### Calculated formation energy, volume per atom and Poisson's ratio of crystals of space group Cmmm

The formation energy, volume per atom and Poisson's ratio reported here for 15 crystals of space group Cmmm are calculated values. I obtained them with r2SCAN, as implemented in the unnamed code, and list them in the table.

| crystal | formation energy (eV/atom) | volume per atom (Å³) | Poisson's ratio |
|---|---|---|---|
| WMo2O9 | −2.061 | 14.9 | 0.239 |
| Ti3NbN4 | −1.743 | 9.8 | 0.239 |
| Mg7ZnSe8 | −1.337 | 20.3 | 0.230 |
| Al6CoRh2Ru3 | −0.855 | 13.0 | 0.255 |
| Al6Co2RhRu3 | −0.735 | 12.7 | 0.250 |
| ZnCd2Co6Si3 | −0.133 | 11.9 | 0.281 |
| TaNbMo2 | −0.094 | 16.7 | 0.358 |
| TaW3 | −0.061 | 16.3 | 0.306 |
| TiMo3 | −0.061 | 15.7 | 0.312 |
| NbMo3 | −0.060 | 16.2 | 0.310 |
| TaW | −0.057 | 16.8 | 0.373 |
| Co2IrSn3 | −0.045 | 17.7 | 0.274 |
| In3Pb | 0.000 | 27.6 | 0.443 |
| Mn3Cd2Re3Ge4 | 0.158 | 17.7 | 0.294 |
| MnCd2Re5Ge4 | 0.309 | 17.8 | 0.285 |

I observe a general tendency for the Poisson's ratio to be higher in crystals whose formation energy is higher, with some exceptions. The trend breaks down for Co2IrSn3 relative to TaNbMo2. Its formation energy is higher, at −0.045 eV/atom against −0.094 eV/atom, but its Poisson's ratio is lower, at 0.274 against 0.358.